**Calculated values of band gap and effective electron mass for a set of crystals of four elements**

For this table we calculated the band gap and effective electron mass of 16 crystals of four elements, using PBEsol as implemented in SIESTA. Structure relaxation was done in an earlier step, using PBE.

```
crystal     structure  band gap (eV)  electron mass (mₑ)
LuY2ScO6           R3            4.4                0.61
Si4Ge3CO16         C2            4.2                0.68
CaYScO4          I4mm            3.4                0.43
Al2Ga2SiO8       C2/m            3.1                0.36
HfSnPb2O6         R3m            2.8                0.35
NaHf2BiO6        P4mm            2.6                0.94
Na2TaNbO6          R3            2.6                0.70
ScZn2Ga3O8       R-3m            2.4                0.24
AlGa2InO6          Cm            1.9                0.24
HfTiPb2O6        P4mm            1.7                0.82
Cs5KZnSe4          Cc            1.5                0.26
CaAl4PbTe8       P422            1.4                0.25
Sr2ScTaO6      P4/mmm            1.3                0.42
Zr2As3PS12         Pm            0.8                0.78
Mg2ZnHgO4        Amm2            0.7                0.20
Na2SrSnO4       P-6m2            0.3                0.44
```

If you sort by effective electron mass, NaHf2BiO6 comes out on top with 0.94 mₑ, while Mg2ZnHgO4 sits at the bottom with 0.20 mₑ. Knowing the band gap of a crystal here tells you little about its effective electron mass. If you split the table, the 3 crystals that contain zinc come to a mean effective electron mass of 0.23 mₑ, compared with 0.54 mₑ for the rest.

Keep in mind that PBEsol tends to give band gaps below the measured values.